Calculations with PBE+D3(BJ), performed in GPAW, provide the formation energy and lattice parameter c of the 7 crystals of space group Imm2 tabulated below.

```
crystal   formation energy (eV/atom)   c (Å)
AlB3N4                       -0.7996  4.7127
WMo3S8                       -1.0065  5.4558
Al4GaAs5                     -0.3898  5.6729
In2Se3                       -0.4907  5.7232
Al3Sb2As                     -0.1803  5.9752
AlB3As4                       0.5649  6.2777
In3Sb2As                     -0.0851  6.3656
```

Crystals with a higher formation energy tend to have a larger lattice parameter c as well, although the relation is not strict. Against this tendency, AlB3N4 has a higher formation energy than WMo3S8 (-0.7996 eV/atom and -1.0065 eV/atom) but a smaller lattice parameter c (4.7127 Å and 5.4558 Å). For the rest of the table the mean lattice parameter c is 5.2972 Å, whereas for the 4 crystals that contain arsenic it is 6.0728 Å.